## Effective hole mass, volume per atom and band gap, crystals that contain indium

Calculated with r2SCAN in VASP: effective hole mass, volume per atom and band gap for 8 crystals that contain indium.

| crystal | hole mass (mₑ) | volume per atom (Å³) | band gap (eV) |
|---|---|---|---|
| Y2Sc4Al3InN10 (C2/m) | 0.6 | 11.32 | 1.41 |
| In2O3 (Fdd2) | 1.2 | 12.29 | 1.18 |
| ScIn3N4 (Cm) | 0.4 | 15.35 | 1.05 |
| GaIn3Tl4Se8 (P-42m) | 0.6 | 28.36 | 0.99 |
| Al2In3Sb5 (C2) | 0.1 | 32.75 | 0.79 |
| In4AsP3 (Pmm2) | 0.1 | 26.39 | 0.75 |
| In3AsP2 (Pmm2) | 0.1 | 26.62 | 0.66 |
| In8As5P3 (Amm2) | 0.1 | 27.42 | 0.40 |

Band gap spans from 0.40 eV for In8As5P3 to 1.41 eV for Y2Sc4Al3InN10. Band gap tends to be larger where effective hole mass is larger. One exception: the effective hole mass of In2O3 is larger than that of Y2Sc4Al3InN10, 1.2 mₑ against 0.6 mₑ, yet its band gap, 1.18 eV, is smaller than 1.41 eV.